For 8 crystals of space group Imm2 that contain oxygen I computed the band gap and volume per atom with r2SCAN in VASP, and the results are collected in the table below.

| crystal | band gap (eV) | volume per atom (Å³) |
|---|---|---|
| HfTi2VO8 | 0.48 | 10.8 |
| ScGa2InO6 | 2.93 | 11.4 |
| Cd3Cu4O7 | 0.00 | 11.6 |
| NaTi2O4 | 0.00 | 12.0 |
| AgNO2 | 1.45 | 13.3 |
| Rb2Al2As2O7 | 3.98 | 17.9 |
| HfSiO4 | 5.40 | 23.4 |
| Si3Sn2O10 | 3.93 | 26.0 |

On the whole, a larger band gap goes along with a larger volume per atom in this set. The trend breaks for ScGa2InO6 relative to NaTi2O4, where a larger band gap (2.93 eV rather than 0.00 eV) comes with a volume per atom that is smaller, namely 11.4 Å³ rather than 12.0 Å³.